Surface energy, mean nearest-neighbour distance and band gap for a set of films with (11-20) faces

For 8 films with (11-20) faces we computed the surface energy, mean nearest-neighbour distance and band gap at the PBE level in the unnamed code. The results are given in the following table.

| crystal | crystal structure | film | surface energy (J/m²) | mean nearest-neighbour distance (Å) | band gap (eV) |
|---|---|---|---|---|---|
| CaEu(11-20) | WC type | 5.8 Å | 0.5 | 3.792 | 0.000 |
| ZrHf(11-20) | WC type | 12.9 Å | 1.7 | 3.068 | 0.000 |
| YAuGe(11-20) | P6_3mc | 8.9 Å | 1.2 | 2.689 | 0.000 |
| Zn2Cd2Te3Se(11-20) | R3m | 8.9 Å | 0.2 | 2.638 | 1.419 |
| Hg3TeS2(11-20) | P3m1 | 6.6 Å | 0.1 | 2.586 | 0.803 |
| In4P3N(11-20) | R3m | 10.2 Å | 0.4 | 2.403 | 0.531 |
| NbN(11-20) | WC type | 7.4 Å | 2.8 | 2.149 | 0.000 |
| AlInSbN(11-20) | P3m1 | 5.9 Å | 0.3 | 2.115 | 0.000 |

For the surface energy, the range runs from 0.1 J/m² for Hg3TeS2(11-20) up to 2.8 J/m² for NbN(11-20). Broadly speaking, the crystals whose surface energy is higher are the ones whose band gap is smaller. The trend does not hold for Zn2Cd2Te3Se(11-20) and Hg3TeS2(11-20). The surface energy is 0.2 J/m² for Zn2Cd2Te3Se(11-20) and 0.1 J/m² for Hg3TeS2(11-20), while the band gap is 1.419 eV for Zn2Cd2Te3Se(11-20), which is larger than the 0.803 eV of Hg3TeS2(11-20).